### Films with (11-20) faces compared by electron affinity and band gap

Here we compare 10 films with (11-20) faces. We calculate their electron affinity and band gap with PBE, using GPAW 26.7.0.

| crystal | crystal structure | film | electron affinity (eV) | band gap (eV) |
|---|---|---|---|---|
| Ga3SbAs2(11-20) | P3m1 | 6.3 Å | 4.59 | 0.30 |
| AlBAs2(11-20) | R3m | 13.0 Å | 4.52 | 0.23 |
| In6BiSb3P2(11-20) | – | 7 Å, P at the surface | 4.39 | 0.42 |
| SiSn2C(11-20) | P3m1 | 3.9 Å | 4.13 | 0.40 |
| InCuSe2(11-20) | R3m | 4.2 Å | 4.10 | 1.18 |
| ZnSnAs2(11-20) | P3m1 | 4.2 Å | 4.00 | 1.33 |
| GaAlN2(11-20) | P3m1 | 4.8 Å | 3.92 | 1.53 |
| InAuTe2(11-20) | R3m | 4.6 Å | 3.84 | 1.51 |
| In2AsN(11-20) | P3m1 | 3.9 Å | 3.80 | 1.24 |
| SiGe(11-20) | P-3m1 | 5.9 Å, H-capped | 3.15 | 1.93 |

The electron affinity is largest for Ga3SbAs2(11-20) and smallest for SiGe(11-20): 4.59 eV against 3.15 eV. The band gap and the electron affinity mostly move in opposite directions in this table. The tendency fails for GaAlN2(11-20) against In2AsN(11-20): the band gap of GaAlN2(11-20) is larger (1.53 eV versus 1.24 eV), and still its electron affinity is larger (3.92 eV versus 3.80 eV).